Crystals of space group Cc: band gap and formation energy

We report calculated band gap and formation energy for 20 crystals of space group Cc. Calculations used PBE in SIESTA 5.4.2. Whether each of these crystals can be made is not addressed by calculations of this kind, and some exist only in computation.

```
crystal,band gap (eV),formation energy (eV/atom)
Hf3MoN2,0.000,-1.159
Hf3TiN2,0.000,-1.346
MgAgAsS3,2.074,-0.547
BiSbTe3,0.257,-0.068
GaIn2As3,0.000,-0.278
SiCO4,6.266,-1.740
CuAgAsS3,0.000,-0.096
MgMnZnN3,0.000,-0.519
LiAsSe2,0.634,-0.592
GaIn2P3,0.753,-0.282
ZrHf3N2,0.000,-1.361
GeCO4,3.110,-1.201
ZrSiN2O,3.245,-1.865
TaNb3P4,0.000,-1.018
MnAgAsS3,0.904,-0.297
Nb4AsP3,0.000,-0.930
NiPtSi2,0.000,-0.543
PdPtSi2,0.000,-0.598
Hf3RuN2,0.000,-1.043
CoNi2Ru,0.000,0.102
```

The data give no consistent trend linking formation energy to band gap. Mean formation energy: −1.602 eV/atom for the 3 crystals that contain oxygen, −0.622 eV/atom for the rest. The formation energy ranges from −1.865 eV/atom for ZrSiN2O to 0.102 eV/atom for CoNi2Ru.